### Crystals that contain molybdenum and their volume per atom and formation energy

Below are 10 crystals that contain molybdenum. For each, the volume per atom and formation energy are given. The values come from PET-OMat-S calculations in UPET.

| crystal | structure | volume per atom (Å³) | formation energy (eV/atom) |
|---|---|---|---|
| ZrHf2MoN4 | P3m1 | 11.8 | -1.1554 |
| Ta2CdMo | Heusler | 18.0 | 0.2968 |
| VCo2MoSi2 | Pmn2_1 | 12.4 | -0.5482 |
| Ti4MoN5 | R-3m | 9.7 | -1.4664 |
| W3MoSi7Ge | Cm | 13.9 | -0.3109 |
| TaPt2Mo5 | P-4m2 | 16.0 | -0.1872 |
| Hf2MoSiN4 | P4mm | 10.9 | -0.9099 |
| Nb2W3Mo2 | C2/m | 16.6 | -0.0511 |
| WMo | P4/nmm | 16.0 | -0.0063 |
| ZrMoS4 | Cmmm | 21.2 | -0.8602 |

There is a positive tendency. Where the volume per atom is larger, the formation energy is mostly higher too. Compare ZrMoS4 and WMo. The volume per atom of ZrMoS4 is larger: 21.2 Å³ against 16.0 Å³. But its formation energy is lower: -0.8602 eV/atom against -0.0063 eV/atom. Of the crystals listed, 3 contain nitrogen. Mean volume per atom: 10.8 Å³. Mean for the remainder: 16.3 Å³. The volume per atom is largest for ZrMoS4, 21.2 Å³, and smallest for Ti4MoN5, 9.7 Å³.

These calculations do not show whether all of these crystals can be made. Some exist only on paper.